Results for films that contain rubidium: band gap and ionisation energy

For 15 films that contain rubidium, the band gap and ionisation energy were calculated with PBEsol, using Quantum ESPRESSO 7.5, and the results are collected in the table.

<table>
<tr><th>crystal</th><th>crystal structure</th><th>film</th><th>band gap (eV)</th><th>ionisation energy (eV)</th></tr>
<tr><td>RbK2Cl3(110)</td><td>I4/mmm</td><td>6.3 Å</td><td>4.893</td><td>6.14</td></tr>
<tr><td>Rb2K3Cl5(010)</td><td>C2/m</td><td>8.0 Å</td><td>4.230</td><td>5.48</td></tr>
<tr><td>RbBr(110)</td><td>CsCl type</td><td>14.4 Å</td><td>3.704</td><td>5.26</td></tr>
<tr><td>RbTcO4(001)</td><td>I4_1/a</td><td>9.8 Å</td><td>3.613</td><td>7.54</td></tr>
<tr><td>Rb3Sr3C3S2O7F3(11-20)</td><td>–</td><td>8 Å, S at the surface</td><td>3.125</td><td>5.24</td></tr>
<tr><td>Rb4HCl3(110)</td><td>P4/mmm</td><td>12.9 Å</td><td>2.990</td><td>3.93</td></tr>
<tr><td>Rb2CaH3F(001)</td><td>–</td><td>15 Å, F at the surface</td><td>2.916</td><td>3.66</td></tr>
<tr><td>Rb2S3(100)</td><td>Cmc2_1</td><td>7.4 Å</td><td>1.643</td><td>4.47</td></tr>
<tr><td>CsRbSe(100)</td><td>P4/nmm</td><td>8.6 Å</td><td>1.491</td><td>3.28</td></tr>
<tr><td>RbAg2Br3(001)</td><td>–</td><td>10 Å, Ag at the surface</td><td>1.326</td><td>6.81</td></tr>
<tr><td>RbKZn2P2(11-20)</td><td>–</td><td>8 Å, Rb at the surface</td><td>1.309</td><td>3.45</td></tr>
<tr><td>RbAuTe(001)</td><td>Pmma</td><td>14.4 Å</td><td>0.917</td><td>3.55</td></tr>
<tr><td>RbAuO2(100)</td><td>Cmcm</td><td>7.1 Å</td><td>0.798</td><td>3.74</td></tr>
<tr><td>Rb2CaHfSe4(010)</td><td>C2/m</td><td>10.1 Å</td><td>0.335</td><td>4.00</td></tr>
<tr><td>Rb3Sb(0001)</td><td>P6_3/mmc</td><td>11.1 Å</td><td>0.286</td><td>2.12</td></tr>
</table>

The highest ionisation energy in this set belongs to RbTcO4(001) (7.54 eV) and the lowest to Rb3Sb(0001) (2.12 eV). The ionisation energy and the band gap move mostly in the same direction: a higher ionisation energy usually goes with a larger band gap. Compare Rb2CaHfSe4(010) with CsRbSe(100): although Rb2CaHfSe4(010) has the higher ionisation energy, 4.00 eV as opposed to 3.28 eV, its band gap (0.335 eV) is smaller than that of CsRbSe(100) (1.491 eV). The tendency is broken by RbAg2Br3(001) and Rb3Sr3C3S2O7F3(11-20) as well. Here the higher ionisation energy belongs to RbAg2Br3(001), 6.81 eV as opposed to 5.24 eV, whereas the band gap is smaller for RbAg2Br3(001) (1.326 eV) than for Rb3Sr3C3S2O7F3(11-20) (3.125 eV). Although Rb4HCl3(110) (3.93 eV) and Rb2CaHfSe4(010) (4.00 eV) hardly differ in ionisation energy, the band gap is 2.990 eV for the first and 0.335 eV for the second.